## Table of minimum direct gap, Young's modulus, Debye temperature and bulk modulus for crystals that contain zinc

For 13 crystals that contain zinc, the minimum direct gap, Young's modulus, Debye temperature and bulk modulus given here come from r2SCAN calculations run in the unnamed plane-wave code.

```
crystal       structure  minimum direct gap (eV)  Young's modulus (GPa)  elastic Debye temperature (K)  bulk modulus (GPa)
Zn5HgTe5S          P3m1                      0.3                   57.0                         210.39                49.9
ZnCdO2            P-4m2                      0.4                   70.8                         281.10               126.8
MgZnHgTe3          P3m1                      0.8                   42.3                         174.23                41.6
Zn3TeS2            P3m1                      0.8                   80.2                         299.74                64.9
TiZnCu2Se2S2       Fmm2                      0.8                   59.1                         262.71                76.5
ZnGa2CdCu2S6         P1                      0.8                   84.9                         331.46                77.4
Zn3Te2Se           P3m1                      1.1                   67.9                         243.03                53.7
ZnO            P4_2/mnm                      1.2                   95.2                         364.57               137.8
Zn2TeSe           P-4m2                      1.6                   70.4                         251.53                56.5
Zn4SeS3            P3m1                      2.2                   87.5                         334.58                74.4
Mg2ZnCdO4        P4/mmm                      3.0                  219.3                         586.61               165.0
TiZnO3           Pna2_1                      3.2                  214.0                         605.27               176.6
ZnAl2O4          spinel                      4.8                  280.9                         765.67               212.8
```

- The minimum direct gaps span 0.3 eV (Zn5HgTe5S) to 4.8 eV (ZnAl2O4).
- In general, the Young's modulus is higher where the minimum direct gap is larger.
- Compare Zn2TeSe with ZnGa2CdCu2S6: the minimum direct gap is 1.6 eV against 0.8 eV, while the Young's modulus is 70.4 GPa against 84.9 GPa, so the Young's modulus of Zn2TeSe is lower despite its larger minimum direct gap.
- For the 5 crystals that contain oxygen, the mean minimum direct gap comes to 2.5 eV, while the other crystals give 1.1 eV.